Here are calculated values for 13 crystals of three elements, covering density and mean nearest-neighbour distance, obtained with PBEsol using GPAW.

```
crystal   structure  density (g/cm³)  mean nearest-neighbour distance (Å)
CuSiSb2      P4/mmm              7.1                               2.9152
Ta2WMo         Immm             16.2                               2.7462
ScTaGe4        F222              8.6                               2.6672
TiAl2Cu        P3m1              4.6                               2.6639
Cd4TeSe3       Pmm2              5.8                               2.6515
Na2Se2S      Cmc2_1              3.4                               2.5427
Al4CoPt      P4/mmm              6.2                               2.4789
Pd4Si3Ge         Pm              8.1                               2.4458
Zr3TiS8        Pmm2              3.5                               2.4224
Hg3NF3        Pm-3m             10.2                               2.3909
CeHfN2       P4/mmm             10.7                               2.3731
Zr2HC          R-3m              6.5                               2.2924
Ti2SiC         Imm2              4.7                               2.1164
```

Looking at the mean nearest-neighbour distance, the extremes are CuSiSb2 at 2.9152 Å and Ti2SiC at 2.1164 Å. There is no obvious connection between the density and the mean nearest-neighbour distance across these crystals.